## Table of lattice parameter c, band gap and formation energy for crystals of space group Pna2_1

For 10 crystals of space group Pna2_1, lattice parameter c, band gap and formation energy were calculated with LDA in SIESTA 5.4.2 and are tabulated below.

```
crystal  c (Å)  band gap (eV)  formation energy (eV/atom)
CdTiO3   7.557          2.259                      -2.708
LiGaO2   4.952          3.349                      -2.334
InAlN2   5.334          1.875                      -1.145
LiAlSe2  6.460          3.253                      -1.130
LiGaSe2  6.499          2.209                      -0.919
LiInSe2  6.754          1.693                      -0.873
ZnSnN2   5.439          0.387                      -0.428
MgSiP2   6.298          1.729                      -0.409
MgSiAs2  6.554          1.524                      -0.300
MgSiSb2  7.146          0.824                      -0.010
```

Where the band gap is larger, the formation energy is usually lower. An exception: MgSiAs2 has the larger band gap (1.524 eV against 0.387 eV for ZnSnN2) but a higher formation energy (-0.300 eV/atom against -0.428 eV/atom). The 4 crystals that contain lithium have a mean band gap of 2.626 eV, the others one of 1.433 eV.